This entry records electron affinity, ionisation energy and band gap for 6 films with (11-20) faces. None of the values are measured: each comes from a PBE calculation in SIESTA 5.4.2.

```
crystal           crystal structure                    film  electron affinity (eV)  ionisation energy (eV)  band gap (eV)
LaLuO3(11-20)                     –  8 Å, La at the surface                   0.744                     3.9           3.14
ScAlN2(11-20)                  P3m1                   5.0 Å                   2.257                     4.0           1.76
TiSiC2(11-20)                  P3m1                   6.4 Å                   3.366                     4.2           0.86
CuAuI2(11-20)                  P3m1                   6.7 Å                   3.471                     5.2           1.71
InN(11-20)                        –  7 Å, In at the surface                   4.747                     5.3           0.60
Na3Ag2Cl5(11-20)               R-3m                   8.1 Å                   2.730                     5.6           2.85
```

Band gap runs from 0.60 eV for InN(11-20) up to 3.14 eV for LaLuO3(11-20). Electron affinity and band gap broadly run against each other here: a larger electron affinity usually comes with a smaller band gap. Compare CuAuI2(11-20) and TiSiC2(11-20). Although CuAuI2(11-20) has the larger electron affinity (3.471 eV, with 3.366 eV for TiSiC2(11-20)), its band gap is larger, at 1.71 eV against 0.86 eV.